### The mean nearest-neighbour distance, transverse speed of sound and longitudinal speed of sound of crystals of two elements

This table gives the mean nearest-neighbour distance, transverse speed of sound and longitudinal speed of sound for 16 crystals of two elements. The values come from calculations with PET-OMAD-S, done in UPET 0.3.1.

```
crystal   structure  mean nearest-neighbour distance (Å)  transverse speed of sound (km/s)  longitudinal speed of sound (km/s)
ScBi      rock salt                               2.9681                             2.085                                3.62
Au3Rh    Cu3Au type                               2.8274                             1.303                                3.56
ZrPt3    Cu3Au type                               2.8247                             2.452                                4.52
CaGe           Cmcm                               2.8236                             2.992                                4.91
Nb3Ag         Fm-3m                               2.8204                             1.952                                4.81
Nb2Ag          Fmmm                               2.7696                             2.068                                4.60
MgPd         P4/mmm                               2.7287                             2.321                                4.62
CuRh3    Cu3Au type                               2.6441                             2.949                                5.70
CaAs3          C2/m                               2.5902                             2.345                                4.08
SnS2          Fd-3m                               2.5728                             2.577                                4.27
MgCl2          Pnnm                               2.4759                             2.867                                4.91
MnFe         P4/mmm                               2.4215                             4.117                                7.30
Be5Pt         F-43m                               2.2180                             4.342                                6.86
NbB2         P6/mmm                               2.0017                             5.145                                8.46
ReB2       P6_3/mmc                               1.9547                             4.458                                7.19
SiC3          P-4m2                               1.6848                             8.526                               13.33
```

The mean nearest-neighbour distance and the transverse speed of sound tend to move in opposite directions. Where the mean nearest-neighbour distance is larger, the transverse speed of sound is mostly lower. Compare CaGe with CaAs3. The mean nearest-neighbour distance is larger for CaGe (2.8236 Å) than for CaAs3 (2.5902 Å). Still, the transverse speed of sound of CaGe is higher, at 2.992 km/s against 2.345 km/s. The mean nearest-neighbour distance is largest for ScBi, with 2.9681 Å. It is smallest for SiC3, with 1.6848 Å.